This table holds maximum atomic spin moment, degree of spin polarisation near the Fermi level and Fermi velocity for 6 crystals of space group Pmm2 that contain silver, all calculated in VASP 6.6.1 at the r2SCAN level. Structures were relaxed beforehand with PBEsol.

```
crystal  max. spin moment of an atom (μB)  degree of spin polarisation (%)  mean Fermi velocity (×10⁵ m/s)
CoAg3                               2.059                               33                           6.457
Co2AgIr                             2.049                               39                           3.458
CoCuAg2                             2.018                               29                           6.127
Co2NiAg                             1.981                               67                           3.108
VAgSeO                              1.914                               88                           2.941
CoCu2Ag                             1.804                               65                           2.940
```

In most pairs of crystals, the one with the larger maximum atomic spin moment also has the higher Fermi velocity. The tendency does not hold for Co2AgIr and CoCuAg2. Despite a larger maximum atomic spin moment (2.049 μB against 2.018 μB), Co2AgIr has a lower Fermi velocity, 3.458 ×10⁵ m/s against 6.127 ×10⁵ m/s. CoAg3 has the highest Fermi velocity, 6.457 ×10⁵ m/s. CoCu2Ag has the lowest, 2.940 ×10⁵ m/s.